### Computed Young's modulus and longitudinal speed of sound across crystals that contain germanium

Using UPET 0.3.1 with PET-OMAD-S, we computed the Young's modulus and longitudinal speed of sound for a set of 14 crystals that contain germanium, listed in the table that follows. The mean atomic mass listed for each crystal is fixed by its formula and is not an outcome of the calculations.

```json
[
  {"crystal": "NaLiSi2Ge2N6", "structure": "Cm", "mean atomic mass (u)": 26.3, "Young's modulus (GPa)": 228.8, "longitudinal speed of sound (km/s)": 8.30},
  {"crystal": "Li4Al4Si3Ge", "structure": "P-43m", "mean atomic mass (u)": 24.4, "Young's modulus (GPa)": 117.4, "longitudinal speed of sound (km/s)": 7.41},
  {"crystal": "Si5Ge3C2", "structure": "I-4m2", "mean atomic mass (u)": 38.2, "Young's modulus (GPa)": 158.9, "longitudinal speed of sound (km/s)": 7.06},
  {"crystal": "ZrHfGe2O8", "structure": "I-4", "mean atomic mass (u)": 45.2, "Young's modulus (GPa)": 242.6, "longitudinal speed of sound (km/s)": 6.88},
  {"crystal": "Ti3WSi5Ge3", "structure": "P2", "mean atomic mass (u)": 57.1, "Young's modulus (GPa)": 259.4, "longitudinal speed of sound (km/s)": 6.61},
  {"crystal": "HfTi3Si2Ge2", "structure": "Pm", "mean atomic mass (u)": 65.4, "Young's modulus (GPa)": 204.5, "longitudinal speed of sound (km/s)": 5.95},
  {"crystal": "CoGe", "structure": "P2_13", "mean atomic mass (u)": 65.8, "Young's modulus (GPa)": 213.9, "longitudinal speed of sound (km/s)": 5.56},
  {"crystal": "Si3Ge4Sn", "structure": "P-43m", "mean atomic mass (u)": 61.7, "Young's modulus (GPa)": 86.9, "longitudinal speed of sound (km/s)": 5.01},
  {"crystal": "SiGe11", "structure": "Cm", "mean atomic mass (u)": 68.9, "Young's modulus (GPa)": 100.8, "longitudinal speed of sound (km/s)": 4.86},
  {"crystal": "Mg2Ge2SbAs2P", "structure": "C2", "mean atomic mass (u)": 62.1, "Young's modulus (GPa)": 57.9, "longitudinal speed of sound (km/s)": 4.50},
  {"crystal": "Pt6Si2Ge", "structure": "Cmmm", "mean atomic mass (u)": 144.4, "Young's modulus (GPa)": 155.9, "longitudinal speed of sound (km/s)": 4.31},
  {"crystal": "TaGe", "structure": "rock salt", "mean atomic mass (u)": 126.8, "Young's modulus (GPa)": 132.7, "longitudinal speed of sound (km/s)": 4.19},
  {"crystal": "SiGeSe2S2", "structure": "C2", "mean atomic mass (u)": 53.8, "Young's modulus (GPa)": 32.5, "longitudinal speed of sound (km/s)": 3.25},
  {"crystal": "BaGe2Sn", "structure": "Cmcm", "mean atomic mass (u)": 100.3, "Young's modulus (GPa)": 47.6, "longitudinal speed of sound (km/s)": 3.12}
]
```

The highest Young's modulus belongs to Ti3WSi5Ge3 and the lowest Young's modulus to SiGeSe2S2, with 259.4 GPa and 32.5 GPa respectively. As a rule, though not without exceptions, a crystal with a higher longitudinal speed of sound in this table also has a higher Young's modulus.

An exception to this trend shows up with Li4Al4Si3Ge and CoGe. Although Li4Al4Si3Ge has the higher longitudinal speed of sound of the two (7.41 km/s against 5.56 km/s), its Young's modulus is lower, at 117.4 GPa against 213.9 GPa. Si3Ge4Sn and Pt6Si2Ge break the pattern as well: Si3Ge4Sn has the higher longitudinal speed of sound (5.01 km/s against 4.31 km/s), yet its Young's modulus is lower than that of Pt6Si2Ge (86.9 GPa against 155.9 GPa).